**Tabulated maximum atomic spin moment and maximum gap near the Fermi level of point defects in crystals that contain oxygen**

This memo reports the maximum atomic spin moment and maximum gap near the Fermi level of 13 point defects in crystals that contain oxygen. All values were calculated with PBEsol+D3(BJ) using GPAW 26.7.0. Structural relaxation was carried out in advance with r2SCAN, not with the method used for the values reported here.

| crystal | crystal structure | defect | max. spin moment of an atom (μB) | max. gap near the Fermi level (eV) |
|---|---|---|---|---|
| Al3GaO6 | R3 | 8.33% Sn | 0.25 | 3.3 |
| Li2O | antifluorite | 2.5% Cd | 0.13 | 3.2 |
| Al2O3 | Pbcn | Pb-doped, cell of 40 atoms | 0.25 | 2.6 |
| SiO2 | P3_221 | N-doped, cell of 27 atoms | 0.28 | 4.2 |
| SrCu2O2 | I4_1/amd | 12.5% N | 0.16 | 1.6 |
| Li14P2N6O3 | P-3 | N vacancy, cell of 24 atoms | 0.05 | 1.8 |
| CsSbP2O8 | P-3 | 12.5% N | 0.29 | 2.7 |
| AlGa2InO6 | R3 | Cd-doped, cell of 40 atoms | 0.10 | 2.0 |
| GeSnO4 | Pnc2 | Ge vacancy, cell of 23 atoms | 0.39 | 1.5 |
| Ga3InO6 | Cm | P-doped, cell of 30 atoms | 0.28 | 0.6 |
| CaGe2O5 | Pbam | In-doped, cell of 32 atoms | 0.13 | 2.5 |
| AlAgO2 | R-3m | Ag vacancy, cell of 27 atoms | 0.09 | 1.7 |
| LiIO3 | P6_3 | I vacancy, cell of 29 atoms | 0.06 | 1.9 |

At 4.2 eV, the maximum gap near the Fermi level of N-doped SiO2 is the largest in this set. That of P-doped Ga3InO6, at 0.6 eV, is the smallest. The values of maximum atomic spin moment do not follow those of maximum gap near the Fermi level in any recognizable pattern here.